**Crystals that contain aluminium compared by Fermi velocity, volume per atom and density**

The rows hold 16 crystals that contain aluminium. Their Fermi velocity, volume per atom and density are calculated values, obtained with WC in Quantum ESPRESSO 7.5. Mean atomic masses follow from the formulas. They are not results of the calculations.

| crystal | mean Fermi velocity (×10⁵ m/s) | volume per atom (Å³) | density (g/cm³) | mean atomic mass (u) |
|---|---|---|---|---|
| AlPt (CsCl type) | 10.1 | 14.40 | 12.80 | 111 |
| AlIr (CsCl type) | 4.5 | 13.41 | 13.57 | 110 |
| AlPd3 (Cu3Au type) | 3.5 | 14.39 | 9.99 | 87 |
| TiAlSb2 (P-4m2) | 1.8 | 29.82 | 4.43 | 80 |
| AlMo3 (Immm) | 3.8 | 15.17 | 8.62 | 79 |
| AlCuAgPd (F-43m) | 10.8 | 14.11 | 8.97 | 76 |
| AlSb (I-4m2) | 11.6 | 22.79 | 5.42 | 74 |
| AlCu2Ag (P-3m1) | 8.2 | 13.73 | 7.92 | 65 |
| Al2CuAg (Heusler) | 9.1 | 14.64 | 6.39 | 56 |
| Al3Ag (Cu3Au type) | 13.4 | 16.48 | 4.76 | 47 |
| YAl3 (Fm-3m) | 7.4 | 19.52 | 3.61 | 42 |
| GaAlP2 (P4/mmm) | 6.1 | 16.35 | 4.03 | 40 |
| TiAl (CsCl type) | 2.8 | 15.81 | 3.93 | 37 |
| Al3Cu (Cu3Au type) | 12.9 | 14.71 | 4.08 | 36 |
| ScAl (Fd-3m) | 2.9 | 18.96 | 3.15 | 36 |
| MgAl (Fd-3m) | 10.0 | 19.10 | 2.23 | 26 |

TiAlSb2 has the largest volume per atom in the table, 29.82 Å³. AlIr has the smallest volume per atom, 13.41 Å³. Density and volume per atom run in opposite directions, as a rule. A higher density mostly comes with a smaller volume per atom. AlSb breaks the tendency. With 5.42 g/cm³, its density is higher than the 3.93 g/cm³ of TiAl. Its volume per atom of 22.79 Å³ is larger than the 15.81 Å³ of TiAl. AlSb has more room per atom than TiAl and is still denser. The heavier atoms of AlSb account for this: a mean mass of 74 u against 37 u.